Lattice parameter a, band gap and density across crystals of space group Cmm2 that contain indium

The rows hold 15 crystals of space group Cmm2 that contain indium. Their lattice parameter a, band gap and density are calculated values, obtained with PBEsol in VASP 6.6.1. The mean atomic masses need no calculation. The formulas fix them. Band gaps from PBEsol are usually smaller than measured ones.

| crystal | a (Å) | mean atomic mass (u) | band gap (eV) | density (g/cm³) |
|---|---|---|---|---|
| Al2In2Sb3As | 8.7844 | 90 | 0.22 | 4.986 |
| AlIn3Sb2As2 | 8.7406 | 96 | 0.00 | 5.305 |
| LaGa4In2 | 8.6421 | 92 | 0.00 | 7.004 |
| GaIn3Sb2P2 | 8.5594 | 90 | 0.00 | 5.283 |
| Al2In2Sb3N | 8.3645 | 83 | 0.00 | 5.412 |
| Al2In2SbP3 | 8.2036 | 62 | 0.36 | 4.170 |
| Ga2In2SbP3 | 8.1746 | 73 | 0.00 | 4.910 |
| ZnIn2Se2S2 | 7.8779 | 74 | 0.97 | 4.913 |
| Sc3In5N8 | 6.9955 | 51 | 0.92 | 5.679 |
| In8Te3SeS4 | 6.7653 | 94 | 0.00 | 5.783 |
| Al3In5N8 | 6.7173 | 48 | 0.63 | 5.936 |
| In2B2SbP3 | 6.4916 | 58 | 0.00 | 5.043 |
| Sc5In3N8 | 6.4444 | 43 | 1.37 | 6.031 |
| Sc5Al2InN8 | 6.2211 | 32 | 0.90 | 4.888 |
| In5B3N8 | 6.1871 | 45 | 0.41 | 6.661 |

Band gap and mean atomic mass run in opposite directions, as a rule. A larger band gap mostly comes with a lower mean atomic mass. Al2In2Sb3As breaks the tendency. With 0.22 eV, its band gap is larger than the 0.00 eV of In2B2SbP3. Its mean atomic mass of 90 u is higher than the 58 u of In2B2SbP3. The crystals that contain scandium, 3 of them, have a mean band gap of 1.06 eV. For those that do not, it is 0.22 eV.